Point defects in crystals that contain sulfur: substitution energy and distance to the site's neighbours

For 14 point defects in crystals that contain sulfur I computed the substitution energy and distance to the site's neighbours with SevenNet-0 in SevenNet, and the results are collected in the table below.

| crystal | crystal structure | defect | substitution energy (eV) | mean distance to neighbours (Å) |
|---|---|---|---|---|
| Pb3SeS2 | P-1 | Br-doped, cell of 36 atoms | −0.7 | 3.26 |
| Bi4Te3S3 | – | As-doped, sheet, cell of 20 atoms | 0.8 | 2.85 |
| SnS2 | – | Sb-doped, sheet, cell of 36 atoms | 1.0 | 2.82 |
| CdS | P6_3mc | Cl-doped, cell of 48 atoms | −0.6 | 2.81 |
| PbS | rock salt | Mg-doped, cell of 32 atoms | −1.3 | 2.77 |
| In2S3 | R-3c | Ag-doped, cell of 40 atoms | 1.8 | 2.68 |
| MgCdS2 | R-3m | Al-doped, cell of 28 atoms | −0.7 | 2.50 |
| Li4SiGeS6 | Cm | Mg-doped, cell of 36 atoms | −0.5 | 2.49 |
| Pt4Se7S | – | Fe-doped, sheet, cell of 24 atoms | 0.2 | 2.39 |
| ZnS | zinc blende | Pd-doped, cell of 32 atoms | 1.5 | 2.37 |
| Sn3Se4S2 | – | Fe-doped, sheet, cell of 27 atoms | 0.6 | 2.37 |
| MgZn2CdS4 | R3m | Al-doped, cell of 32 atoms | −0.7 | 2.31 |
| In2CS | P3m1 | Si-doped, +1% biaxial strain in the (0001) plane, cell of 36 atoms | −0.3 | 1.87 |
| ZrP2S6 | P4_2/m | C-doped, cell of 36 atoms | 1.9 | 1.84 |

The distance to the site's neighbours spans from 1.84 Å for C-doped ZrP2S6 up to 3.26 Å for Br-doped Pb3SeS2. Comparing the distance to the site's neighbours with the substitution energy row by row, no consistent pattern shows up. Despite a very similar distance to the site's neighbours, 2.82 Å and 2.77 Å, the substitution energy of Sb-doped SnS2 (1.0 eV) is clearly different from that of Mg-doped PbS (−1.3 eV). The defects are neutral, and their energies refer to atoms exchanged with the pure elements.